## Calculated density and mean nearest-neighbour distance of crystals of space group C2/m that contain rhodium

For 14 crystals of space group C2/m that contain rhodium, the density and mean nearest-neighbour distance were calculated with PET-OMat-S using UPET 0.3.1, and the results are given below. The column for the mean atomic mass is derived from the chemical formula of each crystal.

```
crystal     density (g/cm³)  mean nearest-neighbour distance (Å)  mean atomic mass (u)
Rh5Ru                 12.18                               2.6799                102.60
RhRu                  12.18                               2.6703                101.99
Rh2Ru5                12.16                               2.6738                101.60
Co2Rh                 10.13                               2.4993                 73.59
Al2PtRh                9.91                               2.5966                 87.99
Co7Rh                  9.39                               2.4815                 64.43
Sc2FeCoRh2             7.41                               2.5746                 68.42
Al5Co2Rh3              7.27                               2.5145                 56.15
MnRhSb6                7.15                               2.6371                111.05
Al2CoRh                6.71                               2.5180                 53.95
Al2NiRh                6.64                               2.5206                 53.89
Al2CuRh                6.57                               2.5773                 55.10
Li2CoRhO4              5.58                               2.0055                 29.96
Al6Cu2Rh               4.37                               2.5140                 43.54
```

Crystals with a higher density tend to have a higher mean atomic mass as well. Against this tendency, the mean atomic mass of Co2Rh (73.59 u) is lower than that of MnRhSb6 (111.05 u), even though the density of Co2Rh (10.13 g/cm³) is higher than that of MnRhSb6 (7.15 g/cm³).

For MnRhSb6, the mean atomic mass is higher than for Co2Rh, yet the density is lower. This follows from the larger volume per atom of MnRhSb6, 25.8 Å³ compared with 12.1 Å³. Although the density is almost equal for Al5Co2Rh3 and MnRhSb6, at 7.27 g/cm³ and 7.15 g/cm³, the mean atomic mass differs markedly: 56.15 u for Al5Co2Rh3 against 111.05 u for MnRhSb6.